**Calculated band gaps for crystals of space group P3m1**

This table gathers calculated band gaps for 14 crystals of space group P3m1. The calculations were done in GPAW with TASK. The geometries were not relaxed in this step, but earlier with rev-vdW-DF2. We list the mean atomic mass for reference. It is worked out from the formula, not from the calculations.

```
crystal      mean atomic mass (u)  band gap (eV)
ZnPbNCl                      80.5            2.8
CdPbSe2                     119.4            1.7
MgPbSe2                      97.4            1.6
ZnPbSe2                     107.6            1.4
InGe2BiS5                    69.9            1.3
GeBi2Sb2S7                   79.9            1.1
HgPbSe2                     141.4            1.1
ScGe2SbS5                    52.5            1.1
ScGe2SbSe5                   78.5            0.9
Mo2Te3Se                    108.9            0.7
GeBi2Sb2Se7                 107.2            0.7
GaGe2BiS5                    64.9            0.5
GeBi2Sb2Te7                 135.6            0.5
ScGe2SbTe5                  105.6            0.3
```

The mean atomic mass does not follow the band gap in any obvious direction for this set. The series GeBi2Sb2S7 1.1 eV, GeBi2Sb2Se7 0.7 eV, GeBi2Sb2Te7 0.5 eV swaps one element for the next one down its group, and each step lowers the band gap.

ZnPbNCl has the largest band gap here, 2.8 eV, while ScGe2SbTe5 has the smallest band gap, 0.3 eV. The 5 crystals that contain lead have a mean band gap of 1.7 eV, the others one of 0.8 eV.